### Survey of crystals of two elements: shear modulus, minimum optical phonon frequency and bulk modulus

For 11 crystals of two elements, the shear modulus, minimum optical phonon frequency and bulk modulus were calculated with PET-MAD-S 1.6, using UPET. The table collects the results.

```
crystal             shear modulus (GPa)  min. optical phonon at Γ (cm⁻¹)  bulk modulus (GPa)
NbP (I4_1md)                       97.8                            177.3              168.88
TaRh3 (Cu3Au type)                143.4                            123.7              239.60
MgO (P4_2/mnm)                     41.8                            109.0              113.82
Nb3Mo4 (C2/m)                      64.0                             91.1              154.32
Si5Sn (R32)                        15.2                             76.8               65.92
ThSn3 (Cu3Au type)                 21.0                             64.6               77.52
TaCu5 (P6_322)                     59.2                             52.5              161.82
Lu2Y (R-3m)                        16.2                             45.7               41.09
ThPd (Pnma)                        18.4                             38.1              103.03
Si5Pb3 (Cm)                        15.7                             36.1               49.40
Ge2Pb (P-6m2)                      22.0                             21.4               49.07
```

In general, the minimum optical phonon frequency is higher where the bulk modulus is higher, though not in every case. The tendency does not hold for TaCu5 and MgO. The bulk modulus of TaCu5 is higher (161.82 GPa against 113.82 GPa), but its minimum optical phonon frequency is lower (52.5 cm⁻¹ against 109.0 cm⁻¹). The minimum optical phonon frequency ranges from 21.4 cm⁻¹ for Ge2Pb to 177.3 cm⁻¹ for NbP.